### Data for point defects in crystals that contain silicon: maximum gap near the Fermi level, distance to the site's neighbours and change in volume per atom

Values of maximum gap near the Fermi level, distance to the site's neighbours and change in volume per atom are given for 9 point defects in crystals that contain silicon. They were obtained from PBEsol calculations run in Quantum ESPRESSO.

| crystal | crystal structure | defect | max. gap near the Fermi level (eV) | mean distance to neighbours (Å) | change in volume (%) |
|---|---|---|---|---|---|
| Ca3SiO5 | R3m | Cl-doped, cell of 27 atoms | 2.219 | 2.5750 | 5.61 |
| Sc2Si2O7 | C2/m | 16.7% Mg | 4.433 | 2.1238 | 0.05 |
| SiO2 | P3_221 | Ge-doped, cell of 27 atoms | 5.220 | 1.7381 | 0.54 |
| SiGeO4 | Pmmm | B-doped, cell of 36 atoms | 3.079 | 1.9582 | -0.51 |
| Si3N4 | P6_3/m | S-doped, cell of 42 atoms | 2.794 | 2.1811 | 2.64 |
| Si | diamond | B-doped, cell of 32 atoms | 0.403 | 2.0534 | -2.95 |
| Si3GeO8 | P2/m | 12.5% P | 0.372 | 2.3979 | 37.10 |
| SiC | zinc blende | Ge-doped, cell of 32 atoms | 0.296 | 2.1915 | 5.01 |
| TiSiO4 | F-43m | 25% F | 3.928 | 1.8653 | 7.64 |

Crystals with a larger maximum gap near the Fermi level tend to have a smaller distance to the site's neighbours. Counter to this, Cl-doped Ca3SiO5 combines a larger maximum gap near the Fermi level than Ge-doped SiC (2.219 eV against 0.296 eV) with a larger distance to the site's neighbours (2.5750 Å against 2.1915 Å).